**Crystals of space group R3m that contain phosphorus compared by band gaps**

For 14 crystals of space group R3m that contain phosphorus, the band gaps were calculated with SCAN in VASP. The results are listed in the table below. The crystal structures were relaxed beforehand with r2SCAN. Unlike the calculated properties, the mean atomic mass requires nothing beyond the formula.

| crystal | mean atomic mass (u) | band gap (eV) |
|---|---|---|
| GaIn2As2P5 | 60.41 | 0.000 |
| In4Sb2PN | 93.47 | 0.000 |
| GaInAsP | 72.61 | 0.165 |
| Ga4In3As5P2 | 75.71 | 0.216 |
| GaSbAsP | 74.34 | 0.244 |
| In2AsP | 83.88 | 0.317 |
| GaIn4AsP4 | 72.78 | 0.369 |
| AlB4As2P3 | 31.30 | 0.398 |
| AlIn4As2P3 | 72.90 | 0.691 |
| GaBAsP | 46.61 | 0.946 |
| Al2GaIn2P5 | 50.82 | 1.439 |
| AlGa4As2P3 | 54.86 | 1.441 |
| AlGaAsP | 50.65 | 1.565 |
| Al4GaAsP4 | 37.65 | 1.720 |

In most of the table, where the band gap is larger, the mean atomic mass is lower. The tendency does not hold for In2AsP and GaIn2As2P5. The band gap of In2AsP, 0.317 eV, is larger than that of GaIn2As2P5, 0.000 eV, but its mean atomic mass, 83.88 u, is higher than the 60.41 u of GaIn2As2P5. The tendency is also broken by AlGa4As2P3 and AlB4As2P3. Although the band gap of AlGa4As2P3 is larger, at 1.441 eV against 0.398 eV, its mean atomic mass of 54.86 u is higher than the 31.30 u of AlB4As2P3.